**Crystals of space group R-3m: volume per atom and density**

Calculated here with PBE in the unnamed code: volume per atom and density of 10 crystals of space group R-3m, one row per crystal.

```
crystal  volume per atom (Å³)  density (g/cm³)
PtRh2                    14.6             15.2
Na2H3                    11.2              1.4
Ti4Ta                    17.4              7.1
Au                       18.0             18.2
Zr                       23.1              6.5
Ga2SnO4                  13.6              5.6
Pb                       34.1             10.1
MnCu                     11.3              8.7
CaGeF2                   17.2              3.6
Rb2BrCl                  40.3              2.9
```

Knowing the volume per atom of a crystal here says little about its density. Mean atomic mass over volume per atom is the density. In units of u and Å³, the conversion to g/cm³ is a factor of 1.6605. The volume per atom of Na2H3 is 11.2 Å³, close to the 11.3 Å³ of MnCu, yet the density is 1.4 g/cm³ for one and 8.7 g/cm³ for the other. Looking down the density column, the values run from 1.4 g/cm³ for Na2H3 to 18.2 g/cm³ for Au.